The following table summarises calculated electron affinity and minimum direct gap for 12 films that contain gold, obtained with HSE06@PBE in GPAW 26.7.0. The crystal structures were not relaxed with the method used for the properties but, in a preceding step, with PBE.

```
crystal              crystal structure                     film  electron affinity (eV)  minimum direct gap (eV)
Au2S3(010)                        Fdd2                    7.2 Å                   4.702                      1.2
CsAuBr3(100)                    I4/mmm                   15.9 Å                   5.037                      1.7
RbAuBr3(010)                      C2/m                   11.2 Å                   5.290                      1.8
Cs3RbAg2Au6Se6(010)                  –  11 Å, Ag at the surface                   3.279                      1.9
K6Au6Ge3Te4Se8(010)                  –  10 Å, Te at the surface                   3.561                      2.1
CsAu(110)                    CsCl type                    6.2 Å                   1.865                      2.2
K2Au2GeSe4(010)                   Fddd                   14.0 Å                   3.558                      2.2
Cs3RbNa2Au6Se6(010)                  –  11 Å, Na at the surface                   2.599                      2.3
KNa2AuO2(001)                     Pnnm                    5.9 Å                   2.074                      2.3
AlAuO2(10-10)                 P6_3/mmc                   10.2 Å                   4.192                      2.3
Cs3RbK2Au6Se6(010)                   –   11 Å, K at the surface                   2.337                      2.4
CsRbAu2Se2(010)                      –  11 Å, Rb at the surface                   2.241                      2.4
```

At 5.290 eV, the electron affinity of RbAuBr3(010) is largest among these crystals, and at 1.865 eV, that of CsAu(110) is smallest. The minimum direct gap and the electron affinity broadly move in opposite directions. Where the minimum direct gap is larger, the electron affinity is usually smaller. Comparing AlAuO2(10-10) with Cs3RbAg2Au6Se6(010) shows a departure from the tendency: AlAuO2(10-10) has the larger minimum direct gap (2.3 eV versus 1.9 eV) but the larger electron affinity (4.192 eV versus 3.279 eV). A further exception is found in Cs3RbK2Au6Se6(010) and CsAu(110). With 2.4 eV, Cs3RbK2Au6Se6(010) has a larger minimum direct gap than CsAu(110), which has 2.2 eV, but the electron affinity of Cs3RbK2Au6Se6(010), 2.337 eV, is larger than the 1.865 eV of CsAu(110).